**Computed values of outward shift of the neighbours, maximum shift of a host atom and gap between filled and empty levels for point defects in crystals that contain molybdenum**

In the following table I have gathered the outward shift of the neighbours, maximum shift of a host atom and gap between filled and empty levels of 11 point defects in crystals that contain molybdenum, which were obtained from PBE+D3(BJ) calculations carried out in VASP 6.6.1.

| crystal | crystal structure | defect | mean outward shift of neighbours (Å) | max. shift of a host atom (Å) | gap between filled and empty levels (eV) |
|---|---|---|---|---|---|
| W2Mo2TeSe7 | P3m1 | W-on-Mo antisite (next to 3 Se and 3 Te), cell of 36 atoms | 0.006 | 0.01 | 0.650 |
| W3MoSe5S3 | P3m1 | S-on-Se antisite (site 2 of 5), cell of 36 atoms | -0.032 | 0.03 | 0.587 |
| WMo3Te2Se3S3 | Pm | S-on-Se antisite (site 3 of 3), cell of 24 atoms | -0.025 | 0.04 | 0.502 |
| Mo4TeSe3S4 | P3m1 | Se-on-S antisite (site 4 of 4), cell of 36 atoms | 0.042 | 0.05 | 0.000 |
| WMoTeSe3 | P3m1 | Te-on-Se antisite (site 2 of 3), cell of 24 atoms | 0.045 | 0.05 | 0.543 |
| Mo2SeS3 | Pmn2_1 | Se vacancy, cell of 23 atoms | -0.046 | 0.05 | 0.290 |
| MoS2 | P6_3/mmc | S-on-Mo antisite, +1% biaxial strain in the (0001) plane, cell of 24 atoms | 0.026 | 0.05 | 0.000 |
| WMoSeS3 | Cm | Se vacancy, cell of 35 atoms | -0.024 | 0.10 | 0.385 |
| W3MoSe4S4 | Pm | Se-on-W antisite (site 1 of 3), cell of 24 atoms | 0.074 | 0.15 | 0.029 |
| W2Mo2Se7S | P3m1 | Se-on-Mo antisite (site 2 of 2), cell of 36 atoms | 0.155 | 0.20 | 0.000 |
| MoTeS | P3m1 | Mo vacancy (site 2 of 4), cell of 35 atoms | 0.175 | 0.28 | 0.000 |

At 0.175 Å, the outward shift of the neighbours of the Mo vacancy in MoTeS is the largest in the table, whereas the Se vacancy in Mo2SeS3 has the smallest outward shift of the neighbours, with -0.046 Å. There is a tendency in the table for a larger maximum shift of a host atom to go together with a larger outward shift of the neighbours, even if not every crystal fits it. One exception can be seen when comparing the Se vacancy in Mo2SeS3 with the W-on-Mo antisite in W2Mo2TeSe7. Although the Se vacancy in Mo2SeS3 has the larger maximum shift of a host atom (0.05 Å against 0.01 Å), its outward shift of the neighbours of -0.046 Å is smaller than that of the W-on-Mo antisite in W2Mo2TeSe7, which is 0.006 Å. The crystals the Se vacancy in WMoSeS3 and the Se-on-S antisite in Mo4TeSe3S4 break the pattern as well, since the Se vacancy in WMoSeS3 combines the larger maximum shift of a host atom of the two (0.10 Å vs. 0.05 Å) with a smaller outward shift of the neighbours (-0.024 Å vs. 0.042 Å).